# Calculated minimum optical phonon frequencies of crystals of space group Pmc2_1

The table below gives minimum optical phonon frequencies for 9 crystals of space group Pmc2_1, calculated with SevenNet-l3i5 using SevenNet 0.13.0. The mean atomic mass in the table is not a result of the calculations. It follows directly from the formula.

```json
[
  {"crystal": "InAuSnO4", "mean atomic mass (u)": 71, "min. optical phonon at Γ (cm⁻¹)": -107.06},
  {"crystal": "InCuSnO4", "mean atomic mass (u)": 52, "min. optical phonon at Γ (cm⁻¹)": -81.68},
  {"crystal": "InAgSnO4", "mean atomic mass (u)": 58, "min. optical phonon at Γ (cm⁻¹)": -52.17},
  {"crystal": "ZnCuTe2", "mean atomic mass (u)": 96, "min. optical phonon at Γ (cm⁻¹)": 21.44},
  {"crystal": "Cu2IBr", "mean atomic mass (u)": 83, "min. optical phonon at Γ (cm⁻¹)": 30.40},
  {"crystal": "PdPtSiGe", "mean atomic mass (u)": 101, "min. optical phonon at Γ (cm⁻¹)": 42.36},
  {"crystal": "PdPtGe2", "mean atomic mass (u)": 112, "min. optical phonon at Γ (cm⁻¹)": 46.58},
  {"crystal": "ZnCuO2", "mean atomic mass (u)": 40, "min. optical phonon at Γ (cm⁻¹)": 49.58},
  {"crystal": "MnCrAs2", "mean atomic mass (u)": 64, "min. optical phonon at Γ (cm⁻¹)": 107.73}
]
```

Of the crystals listed, MnCrAs2 has the highest minimum optical phonon frequency (107.73 cm⁻¹) and InAuSnO4 the lowest (-107.06 cm⁻¹). Sorting by minimum optical phonon frequency does not put the crystals in any recognisable order of mean atomic mass. The 3 crystals that contain indium have a mean minimum optical phonon frequency of -80.30 cm⁻¹. The others have a mean of 49.68 cm⁻¹. Not every group series is regular. In InCuSnO4 -81.68 cm⁻¹, InAgSnO4 -52.17 cm⁻¹, InAuSnO4 -107.06 cm⁻¹, with one element moving down its group, the minimum optical phonon frequency does not rise or fall steadily. In the phonon table, a negative frequency stands for an imaginary one. If you see such a value, the structure is not stable in the form given here.